### Results for crystals that contain zirconium: density, formation energy, density of states near the Fermi level and mean nearest-neighbour distance

Listed are 10 crystals that contain zirconium with their density, formation energy, density of states near the Fermi level and mean nearest-neighbour distance, each calculated with LDA in VASP.

<table>
<tr><th>crystal</th><th>structure</th><th>density (g/cm³)</th><th>formation energy (eV/atom)</th><th>DOS within 0.2 eV of the Fermi level (states/eV per atom)</th><th>mean nearest-neighbour distance (Å)</th></tr>
<tr><td>Zr2HfFe</td><td>P4/mmm</td><td>9.67</td><td>-0.1183</td><td>1.178</td><td>2.7871</td></tr>
<tr><td>ZrHfTa2Si4</td><td>Pmm2</td><td>9.46</td><td>-0.3879</td><td>0.442</td><td>2.7000</td></tr>
<tr><td>ZrHf3Si4</td><td>Pmm2</td><td>9.13</td><td>-0.5687</td><td>0.422</td><td>2.6978</td></tr>
<tr><td>ZrMoSi2</td><td>Pmm2</td><td>6.37</td><td>-0.4104</td><td>0.455</td><td>2.6171</td></tr>
<tr><td>ZrTiSi</td><td>R3m</td><td>4.99</td><td>-0.2834</td><td>0.446</td><td>2.4913</td></tr>
<tr><td>ZrNb2C</td><td>P6_3/mmc</td><td>7.59</td><td>-0.2804</td><td>0.982</td><td>2.4073</td></tr>
<tr><td>ZrHf3N4</td><td>Imm2</td><td>12.60</td><td>-2.1709</td><td>0.242</td><td>2.2320</td></tr>
<tr><td>ZrTaN2</td><td>P-6m2</td><td>11.45</td><td>-1.8201</td><td>0.353</td><td>2.2019</td></tr>
<tr><td>Zr2Ti3N5</td><td>R-3m</td><td>6.50</td><td>-2.1387</td><td>0.383</td><td>2.1419</td></tr>
<tr><td>ZrNbO4</td><td>P-4m2</td><td>6.60</td><td>-3.3297</td><td>0.637</td><td>2.0581</td></tr>
</table>

Of the crystals listed, Zr2HfFe has the largest mean nearest-neighbour distance, at 2.7871 Å, and ZrNbO4 the smallest mean nearest-neighbour distance, at 2.0581 Å. Crystals with a larger mean nearest-neighbour distance tend to have a higher formation energy as well. The tendency does not hold for ZrHf3Si4 and ZrNb2C: the mean nearest-neighbour distance of ZrHf3Si4 is larger (2.6978 Å against 2.4073 Å), but its formation energy, -0.5687 eV/atom, is lower than that of ZrNb2C, -0.2804 eV/atom.

With LDA, volumes usually come out slightly too small and densities correspondingly slightly too high.